# Computed volume per atom, Debye temperature and density of crystals of space group Imma

For 7 crystals of space group Imma we computed the volume per atom, Debye temperature and density at the r2SCAN level in the unnamed code. The results are given in the following table. The mean atomic mass is not a calculated result. It follows directly from the formula.

| crystal | volume per atom (Å³) | elastic Debye temperature (K) | density (g/cm³) | mean atomic mass (u) |
|---|---|---|---|---|
| La2ZrHfO7 | 14.3 | 496 | 6.97 | 60 |
| Ca3GeS | 28.4 | 286 | 2.63 | 45 |
| ZnAlInO4 | 11.1 | 565 | 5.82 | 39 |
| Mg2SnO4 | 11.5 | 583 | 4.76 | 33 |
| YAlO3 | 10.1 | 685 | 5.38 | 33 |
| ZnAlGaO4 | 9.9 | 658 | 5.44 | 32 |
| ScZnAlO4 | 10.6 | 678 | 4.49 | 29 |

Crystals with a higher Debye temperature tend to have a smaller volume per atom, though not in every case. One exception is Mg2SnO4 compared with ZnAlInO4: Mg2SnO4 has the higher Debye temperature of the two (583 K against 565 K), yet its volume per atom is larger (11.5 Å³ against 11.1 Å³). The mean Debye temperature is 646 K for the group of 4 crystals that contain aluminium, against 455 K outside that group.